Using the unnamed code at the r2SCAN level, I obtained the change in volume per atom and maximum gap near the Fermi level for 9 point defects in crystals that contain oxygen, as tabulated below.

```
crystal	crystal structure	defect	change in volume (%)	max. gap near the Fermi level (eV)
MgO	rock salt	Ti-doped, cell of 54 atoms	0.718	4.92
CaWO4	I4_1/a	12.5% Ba	3.564	4.66
Ba2ZrTiO6	Fm-3m	F-doped, cell of 40 atoms	0.597	2.90
Ta2O5	Cmmm	Y-doped, cell of 28 atoms	2.596	2.53
LiNbO3	R3c	7.14% Cu	0.460	1.66
MgZn5O6	P3m1	Cl-doped, cell of 36 atoms	4.125	1.26
NbSbO4	Pna2_1	25% Sn	-0.115	1.22
WO3	P4/nmm	Si-doped, cell of 32 atoms	-3.657	1.18
Bi2SeO2	I4/mmm	Co-doped, cell of 25 atoms	-0.518	0.71
```

A larger maximum gap near the Fermi level mostly goes along with a larger change in volume per atom in this set. An exception: Ti-doped MgO has a larger maximum gap near the Fermi level than Cl-doped MgZn5O6 (4.92 eV against 1.26 eV), yet its change in volume per atom of 0.718 % is smaller than the 4.125 % of Cl-doped MgZn5O6. I find the largest change in volume per atom for Cl-doped MgZn5O6 and the smallest for Si-doped WO3, at 4.125 % and -3.657 % respectively.